**Listing of lattice parameter b and mean nearest-neighbour distance for crystals of space group R3m**

We calculate lattice parameter b and mean nearest-neighbour distance for 6 crystals of space group R3m with MACE-MPA-0, using MACE, and list them below.

\begin{tabular}{lrr}
\hline
crystal & b (Å) & mean nearest-neighbour distance (Å) \\
\hline
TiVCN & 2.978 & 2.08 \\
TiNbCN & 3.084 & 2.16 \\
Al2SbAs & 4.201 & 2.53 \\
Ga2In3As5 & 4.266 & 2.57 \\
SnPb4TeSe4 & 4.429 & 3.09 \\
Cd3Hg2Te3Se2 & 4.607 & 2.78 \\
\hline
\end{tabular}

Across the table, mean nearest-neighbour distances and lattice parameters b mostly rise together. Compare SnPb4TeSe4 with Cd3Hg2Te3Se2: the mean nearest-neighbour distance of SnPb4TeSe4 is larger at 3.09 Å (against 2.78 Å), but its lattice parameter b of 4.429 Å is smaller than the 4.607 Å of Cd3Hg2Te3Se2. At the top in lattice parameter b stands Cd3Hg2Te3Se2 with 4.607 Å, at the bottom TiVCN with 2.978 Å.